What follows are calculated formation energy and Poisson's ratio for 8 crystals of space group Pmc2_1. I did the calculations in SevenNet at the SevenNet-l3i5 level.

\begin{tabular}{lrr}
\hline
crystal & formation energy (eV/atom) & Poisson's ratio \\
\hline
ZnCdO2 & -1.21 & 0.390 \\
BaNa2CdSb2 & -0.64 & 0.359 \\
MgZnO2 & -2.04 & 0.344 \\
CoPdSi2 & -0.54 & 0.379 \\
NiPdSn2 & -0.36 & 0.410 \\
Ni3PdSi4 & -0.50 & 0.373 \\
BaSrHf2O6 & -3.38 & 0.242 \\
SrMgC2O6 & -2.10 & 0.332 \\
\hline
\end{tabular}

NiPdSn2 comes out on top in Poisson's ratio at 0.410, while BaSrHf2O6 sits at the bottom with 0.242. There is a loose tendency for crystals with a higher formation energy to have a higher Poisson's ratio too. I'd point out Ni3PdSi4 and ZnCdO2 as a counterexample. Ni3PdSi4 has a formation energy of -0.50 eV/atom and ZnCdO2 one of -1.21 eV/atom, while their Poisson's ratios are 0.373 and 0.390, so the Poisson's ratio of Ni3PdSi4 is lower.